The lattice parameter a, maximum zone-centre phonon frequency without LO shift and formation energy of crystals of the CsCl type as calculated

I used SevenNet with SevenNet-0 to calculate the lattice parameter a, maximum zone-centre phonon frequency without LO shift and formation energy of 12 crystals of the CsCl type. The table collects the results.

| crystal | a (Å) | max. phonon at Γ, no LO shift (cm⁻¹) | formation energy (eV/atom) |
|---|---|---|---|
| NiAg | 3.0361 | 198.02 | 0.31 |
| TaPd | 3.2447 | 92.45 | -0.19 |
| MnRh | 3.0418 | 215.09 | -0.20 |
| WMo | 3.1792 | 103.38 | -0.03 |
| ThLa | 4.0662 | 31.23 | 0.14 |
| NiMo | 2.9951 | 158.84 | 0.05 |
| FeRu | 2.9696 | 165.01 | 0.05 |
| FeNi | 2.8470 | 275.35 | 0.03 |
| IrSi | 2.9943 | 36.16 | -0.40 |
| ThY | 4.0039 | 70.24 | 0.13 |
| BaCa | 4.7013 | 95.39 | -0.02 |
| FeRh | 3.0137 | 180.11 | -0.11 |

In this table the highest formation energy belongs to NiAg, with 0.31 eV/atom, and the lowest formation energy to IrSi, with -0.40 eV/atom. Knowing the lattice parameter a of a crystal in this table tells little about its formation energy.